The table below gives the volume per atom, formation energy and density of 7 crystals that contain zinc. All values were calculated with PBE in CP2K. PBE usually gives volumes slightly larger than measured, and so densities slightly too low.

```
crystal	volume per atom (Å³)	formation energy (eV/atom)	density (g/cm³)
ZnSn2Te3 (P-3m1)	30.051	-0.29	6.31
ZnCdHgSe3 (P3m1)	28.218	-0.51	6.03
ZnPb2Se3 (Immm)	26.756	-0.47	7.41
Zn4Se3S (P-43m)	22.895	-0.76	4.81
LiZnSb (P4/nmm)	21.258	-0.32	5.05
Cu2ZnSnS4 (I-4)	20.674	-0.49	4.41
ZnAlCuAs2 (Pmmm)	20.304	0.16	5.00
```

In most cases, the crystals with a larger volume per atom are also those with a higher density. Compare ZnSn2Te3 with ZnPb2Se3. The volume per atom of ZnSn2Te3 is larger (30.051 Å³ against 26.756 Å³), while its density is lower (6.31 g/cm³ against 7.41 g/cm³), contrary to the tendency.

The relation used throughout is simple: density equals mean atomic mass over volume per atom. For mass in u and volume in Å³, the quotient times 1.6605 is the density in g/cm³. The largest volume per atom in the table belongs to ZnSn2Te3, at 30.051 Å³. The smallest belongs to ZnAlCuAs2, at 20.304 Å³.